**Computed density, band gap and mean nearest-neighbour distance of selected crystals that contain oxygen**

This table collects calculated density, band gap and mean nearest-neighbour distance for 13 crystals that contain oxygen. All values come from RPBE calculations carried out in SIESTA 5.4.2.

| crystal | density (g/cm³) | band gap (eV) | mean nearest-neighbour distance (Å) |
|---|---|---|---|
| SiO2 (I-42d) | 2.3 | 6.24 | 1.6419 |
| SiO2 (P4_12_12) | 2.3 | 5.65 | 1.6426 |
| YAlO3 (R-3c) | 5.1 | 5.01 | 1.9903 |
| ZnP2O6 (C2/c) | 3.3 | 4.68 | 1.6032 |
| LaSc2AlO6 (R3) | 4.6 | 4.16 | 2.0492 |
| LaYSc2O6 (R3) | 4.5 | 4.07 | 2.1714 |
| SrTiO3 (Imma) | 4.9 | 1.79 | 2.1317 |
| TiO2 (rutile) | 4.1 | 1.79 | 1.9689 |
| HfTi2SnO8 (Imm2) | 6.0 | 1.62 | 1.9939 |
| NiO (R-3m) | 6.5 | 1.00 | 2.1215 |
| LiCoO2 (R-3m) | 4.8 | 0.89 | 1.9973 |
| Na2O (Pn-3m) | 1.5 | 0.69 | 2.2158 |
| HfNbO4 (P-4m2) | 8.2 | 0.00 | 2.0597 |

The band gap ranges from 0.00 eV for HfNbO4 to 6.24 eV for SiO2 (I-42d). Crystals with a larger band gap tend to have a smaller mean nearest-neighbour distance, although the relation is not strict. The tendency does not hold for LaYSc2O6 and LiCoO2. With a band gap of 4.07 eV, LaYSc2O6 exceeds LiCoO2 (0.89 eV), while its mean nearest-neighbour distance of 2.1714 Å is larger than the 1.9973 Å of LiCoO2.